### A survey of electron affinity, ionisation energy and minimum direct gap in films that contain oxygen

The table below lists the calculated electron affinity, ionisation energy and minimum direct gap of 9 films that contain oxygen, obtained with vdW-DF in SIESTA 5.4.2. The crystal structures had been relaxed beforehand with PBE.

```json
[
  {"crystal": "BiVO4(110)", "crystal structure": "I4_1/amd", "film": "10.5 Å", "electron affinity (eV)": 5.1, "ionisation energy (eV)": 7.6, "minimum direct gap (eV)": 2.5},
  {"crystal": "V2Cd2O7(110)", "crystal structure": "C2/m", "film": "11.1 Å", "electron affinity (eV)": 4.6, "ionisation energy (eV)": 7.2, "minimum direct gap (eV)": 2.7},
  {"crystal": "PbSbAsO6(11-20)", "crystal structure": "P312", "film": "7.8 Å", "electron affinity (eV)": 4.8, "ionisation energy (eV)": 7.2, "minimum direct gap (eV)": 2.4},
  {"crystal": "AlGaO3(100)", "crystal structure": "C2/m", "film": "17.7 Å", "electron affinity (eV)": 3.9, "ionisation energy (eV)": 7.0, "minimum direct gap (eV)": 3.1},
  {"crystal": "Al2O3(0001)", "crystal structure": "R-3c", "film": "8.7 Å", "electron affinity (eV)": 2.0, "ionisation energy (eV)": 6.8, "minimum direct gap (eV)": 4.8},
  {"crystal": "TiO2(001)", "crystal structure": "rutile", "film": "5.9 Å", "electron affinity (eV)": 4.1, "ionisation energy (eV)": 6.8, "minimum direct gap (eV)": 2.7},
  {"crystal": "MgGeO3(001)", "crystal structure": "C2/c", "film": "10.3 Å", "electron affinity (eV)": 4.5, "ionisation energy (eV)": 6.6, "minimum direct gap (eV)": 2.1},
  {"crystal": "LiTaO3(11-20)", "crystal structure": "R3c", "film": "5.2 Å", "electron affinity (eV)": 2.6, "ionisation energy (eV)": 6.4, "minimum direct gap (eV)": 3.8},
  {"crystal": "Ba2CaMoO6(110)", "crystal structure": "Fm-3m", "film": "6.0 Å", "electron affinity (eV)": 2.1, "ionisation energy (eV)": 4.6, "minimum direct gap (eV)": 2.6}
]
```

The minimum direct gap and the electron affinity tend to run counter to each other, with a larger minimum direct gap generally accompanied by a smaller electron affinity. Still, there are departures from the trend, such as BiVO4(110) and MgGeO3(001). Here BiVO4(110) has the larger minimum direct gap, at 2.5 eV against 2.1 eV, while its electron affinity is larger, at 5.1 eV against 4.5 eV. Of all entries, Al2O3(0001) shows the largest minimum direct gap, 4.8 eV, and MgGeO3(001) the smallest, 2.1 eV.